Calculated values of the band gap and electron affinity for 8 films that contain arsenic are summarized below. The calculations used HSE06@PBE as implemented in GPAW. Relaxation of the crystal structures had been carried out earlier, with PBEsol.

| crystal | crystal structure | film | band gap (eV) | electron affinity (eV) |
|---|---|---|---|---|
| Al5As3P2(100) | Imm2 | 7.9 Å | 1.9 | 4.0 |
| Ga3SbAs2(100) | C2 | 18.5 Å | 1.2 | 3.8 |
| AlGaAg2As2I2(100) | C2 | 15.3 Å | 1.1 | 4.1 |
| AlGa2In3As3P3(010) | Cm | 18.3 Å | 1.4 | 3.8 |
| AlGa2SbAs2(100) | Pmn2_1 | 6.2 Å | 0.7 | 4.6 |
| Al6SbAs5(10-10) | P31m | 18.3 Å | 1.9 | 3.6 |
| AlInAsP(11-20) | R3m | 16.3 Å | 1.5 | 3.8 |
| GaAlAs2(110) | Pmn2_1 | 3.6 Å | 0.7 | 4.7 |

The values of the electron affinity span a range between Al6SbAs5(10-10), at 3.6 eV, and GaAlAs2(110), at 4.7 eV. Crystals with a larger electron affinity tend to have a smaller band gap, although the trend is not strict. Al5As3P2(100) runs against this trend. Its electron affinity is larger than that of Ga3SbAs2(100) (4.0 eV against 3.8 eV), yet its band gap is larger (1.9 eV against 1.2 eV). A mean electron affinity of 4.2 eV is found for the 5 crystals that contain gallium, compared with 3.8 eV for the rest.